Below are the volume per atom and Fermi velocity of 16 crystals of space group I4/mmm. The calculations used PBE as implemented in VASP.

```
crystal  volume per atom (Å³)  mean Fermi velocity (×10⁵ m/s)
TiCo3                    11.8                             2.2
HgSb3                    27.0                            10.0
MgN2                     10.1                             4.1
ZnN2                     21.8                             5.7
Co3Ag                    12.6                             2.5
TaAl2Cu                  15.6                             2.8
MgHg2                    22.8                            10.3
Ga                       18.9                            15.6
Co2NiAg                  12.6                             2.5
Li3Al                    16.9                             6.6
TiIn2                    21.7                             3.7
NiCu2Ru                  12.4                             1.9
MnNi2                    11.8                             2.9
Mg2Zn                    19.7                            11.9
Cu2Rh                    12.8                             3.2
In2Co                    19.2                             4.4
```

The Fermi velocity ranges from 1.9 ×10⁵ m/s for NiCu2Ru to 15.6 ×10⁵ m/s for Ga. There is a tendency for the Fermi velocity to be higher when the volume per atom is larger. Co3Ag and MgN2 go against this tendency. Co3Ag has the larger volume per atom (12.6 Å³ against 10.1 Å³), yet its Fermi velocity is lower: 2.5 ×10⁵ m/s against 4.1 ×10⁵ m/s. Averaged over the 3 crystals that contain nickel, the Fermi velocity is 2.4 ×10⁵ m/s. For the rest it is 6.4 ×10⁵ m/s. Ga and In2Co have nearly the same volume per atom, 18.9 Å³ and 19.2 Å³, but clearly different Fermi velocities: 15.6 ×10⁵ m/s and 4.4 ×10⁵ m/s.